**Computed volume per atom and density for crystals that contain silicon**

The table below holds the volume per atom and density of 10 crystals that contain silicon, obtained from PBEsol calculations performed in VASP 6.6.1.

```
crystal             volume per atom (Å³)  density (g/cm³)
Si3SnS8 (Pmmm)                      18.8              3.4
SnSiO4 (C2)                         17.9              3.3
In3Si6N11 (P4bm)                    11.6              4.8
HfTiSi3Ge (Cm)                      15.3              6.9
SiSn2Pb5 (P3m1)                     36.5              7.4
Ni3PdPt2Si2 (Pm)                    12.5             12.1
TiSi2C3 (P6_3mc)                    11.2              3.5
NaRu3Si2 (P6/mmm)                   15.8              6.7
Ca2Au3PdSi4 (C222)                  18.1              8.1
HfSiC2 (P6_3mc)                     13.0              7.4
```

No consistent trend connects the volume per atom with the density here. Density is obtained as mean atomic mass over volume per atom. Expressing mass in u and volume in Å³, the factor 1.6605 converts the ratio to g/cm³.